### Calculated maximum gap near the Fermi level and maximum shift of a host atom of sulfur vacancies in crystals that contain sulfur

For 17 sulfur vacancies in crystals that contain sulfur, the maximum gap near the Fermi level and maximum shift of a host atom were computed with PBE+D3(BJ), using the unnamed plane-wave code. The results are given in the table.

| crystal | crystal structure | defect | max. gap near the Fermi level (eV) | max. shift of a host atom (Å) |
|---|---|---|---|---|
| W4Se5S3 | Cm | S vacancy (site 3 of 3), cell of 23 atoms | 0.4 | 0.095 |
| Ga3InS4 | P3m1 | S vacancy (site 2 of 4), cell of 31 atoms | 0.5 | 0.153 |
| WMo3S8 | Pmm2 | S vacancy (site 1 of 4), cell of 23 atoms | 0.3 | 0.041 |
| W3MoSeS7 | P3m1 | S vacancy (site 4 of 7), cell of 47 atoms | 0.4 | 0.051 |
| HfSnSe2S2 | P3m1 | S vacancy (next to 3 Sn), cell of 23 atoms | 0.4 | 0.667 |
| Sn2SeS3 | P-3m1 | S vacancy, cell of 35 atoms | 0.5 | 0.568 |
| AsPS3 | P2_1/c | S vacancy (site 3 of 3), cell of 39 atoms | 1.4 | 0.672 |
| WS2 | R3m | S vacancy (site 2 of 2), cell of 35 atoms | 0.6 | 0.086 |
| W2SeS3 | P3m1 | S vacancy (site 3 of 3), cell of 23 atoms | 0.3 | 0.046 |
| SnS2 | CdI2 type | S vacancy, +1.6% biaxial strain in the (0001) plane, cell of 26 atoms | 0.5 | 0.720 |
| WMoS4 | Pm | S vacancy (site 2 of 4), cell of 35 atoms | 0.5 | 0.094 |
| WMo3Se4S4 | Cm | S vacancy (site 3 of 4), cell of 23 atoms | 0.3 | 0.057 |
| W3MoS8 | Imm2 | S vacancy (site 3 of 4), cell of 23 atoms | 0.2 | 0.041 |
| In8Se5S3 | Pm | S vacancy (site 3 of 3), cell of 31 atoms | 0.5 | 0.409 |
| Ga8Se5S3 | P3m1 | S vacancy (site 1 of 3), cell of 47 atoms | 0.5 | 0.278 |
| Ga3InSe3S | P3m1 | S vacancy, +2% biaxial strain in the (0001) plane, cell of 31 atoms | 0.5 | 0.080 |
| WSeS | P-6m2 | S vacancy (site 1 of 2), cell of 47 atoms | 0.3 | 0.057 |

Crystals with a larger maximum shift of a host atom mostly have a larger maximum gap near the Fermi level as well, though this is a tendency and not a strict rule. The S vacancy in HfSnSe2S2 and the S vacancy in WS2 go against this trend. The S vacancy in HfSnSe2S2 has the larger maximum shift of a host atom of the two (0.667 Å against 0.086 Å), yet its maximum gap near the Fermi level (0.4 eV) is smaller than that of the S vacancy in WS2 (0.6 eV).

Although the maximum shift of a host atom of the S vacancy in HfSnSe2S2 (0.667 Å) is close to that of the S vacancy in AsPS3 (0.672 Å), their maximum gaps near the Fermi level differ clearly, at 0.4 eV and 1.4 eV. The mean maximum shift of a host atom is 0.652 Å for the 3 crystals that contain tin and 0.154 Å for all others.